Computed values of band gaps for crystals that contain oxygen

The table below lists the band gaps of 8 crystals that contain oxygen, as I calculated them with PBEsol in GPAW. I had relaxed the crystal structures with PBE before these calculations. No calculation was needed for the mean atomic mass, since the formula fixes it.

\begin{tabular}{lrrr}
\hline
crystal & structure & mean atomic mass (u) & band gap (eV) \\
\hline
Sr2ScBiO6 & P4/mmm & 53 & 0.000 \\
FeO & P4\_2/mmc & 36 & 0.000 \\
CrO2 & P4\_2nm & 28 & 0.000 \\
Hf4H7O & P-43m & 61 & 0.000 \\
MgCo2O4 & Pmmn & 29 & 0.502 \\
Sr2TaBiO6 & Pmm2 & 66 & 1.787 \\
CsZr2BiO6 & P4/mmm & 62 & 1.898 \\
Ba2LaTaO6 & Fm-3m & 69 & 3.405 \\
\hline
\end{tabular}

I find that a larger band gap usually goes with a higher mean atomic mass here. One deviation concerns MgCo2O4 and Hf4H7O: with 0.502 eV against 0.000 eV, MgCo2O4 has the larger band gap, yet its mean atomic mass, 29 u, is lower than the 61 u of Hf4H7O.